# Calculated effective hole mass, minimum direct gap and effective electron mass of crystals of three elements

In SIESTA, with LDA, the effective hole mass, minimum direct gap and effective electron mass were calculated for 10 crystals of three elements, and the table reports the results. The crystal structures had been relaxed with PBE+D3(BJ) before these calculations. The column of mean atomic mass needs no calculation, since it follows from the formula.

```json
[
  {"crystal": "MgGeO2 (Amm2)", "hole mass (mₑ)": 0.5, "minimum direct gap (eV)": 1.4, "electron mass (mₑ)": 0.3, "mean atomic mass (u)": 32.23},
  {"crystal": "AlB5As6 (P-6m2)", "hole mass (mₑ)": 0.4, "minimum direct gap (eV)": 0.6, "electron mass (mₑ)": 0.4, "mean atomic mass (u)": 44.21},
  {"crystal": "Pd3P2S8 (P-3m1)", "hole mass (mₑ)": 1.2, "minimum direct gap (eV)": 1.5, "electron mass (mₑ)": 1.0, "mean atomic mass (u)": 49.05},
  {"crystal": "CdSn3O4 (P4mm)", "hole mass (mₑ)": 1.0, "minimum direct gap (eV)": 1.2, "electron mass (mₑ)": 0.9, "mean atomic mass (u)": 66.57},
  {"crystal": "ZnSnSe2 (R3m)", "hole mass (mₑ)": 0.3, "minimum direct gap (eV)": 0.8, "electron mass (mₑ)": 0.3, "mean atomic mass (u)": 85.51},
  {"crystal": "GaInSe2 (Pm)", "hole mass (mₑ)": 0.1, "minimum direct gap (eV)": 0.3, "electron mass (mₑ)": 0.1, "mean atomic mass (u)": 85.62},
  {"crystal": "Ga2TeSe (Cm)", "hole mass (mₑ)": 0.3, "minimum direct gap (eV)": 0.7, "electron mass (mₑ)": 0.2, "mean atomic mass (u)": 86.50},
  {"crystal": "Ga3Te2Se (Cm)", "hole mass (mₑ)": 0.3, "minimum direct gap (eV)": 0.7, "electron mass (mₑ)": 0.2, "mean atomic mass (u)": 90.56},
  {"crystal": "SnPbP2 (R3m)", "hole mass (mₑ)": 0.4, "minimum direct gap (eV)": 0.6, "electron mass (mₑ)": 0.4, "mean atomic mass (u)": 96.96},
  {"crystal": "W4Se5S3 (P3m1)", "hole mass (mₑ)": 0.9, "minimum direct gap (eV)": 1.3, "electron mass (mₑ)": 0.5, "mean atomic mass (u)": 102.20}
]
```

Of all entries, Pd3P2S8 shows the largest minimum direct gap and GaInSe2 the smallest, with 1.5 eV and 0.3 eV respectively. In general, a larger effective hole mass goes with a larger minimum direct gap in this table. An exception is AlB5As6 against ZnSnSe2: AlB5As6 has the larger effective hole mass of the two (0.4 mₑ against 0.3 mₑ), yet its minimum direct gap of 0.6 eV is smaller than that of ZnSnSe2 (0.8 eV). Likewise, CdSn3O4 has a larger effective hole mass than MgGeO2 (1.0 mₑ and 0.5 mₑ, respectively), but the minimum direct gap of CdSn3O4 is smaller, at 1.2 eV against 1.4 eV. On average, the minimum direct gap is 0.6 eV for the 3 crystals that contain gallium and 1.1 eV for the rest.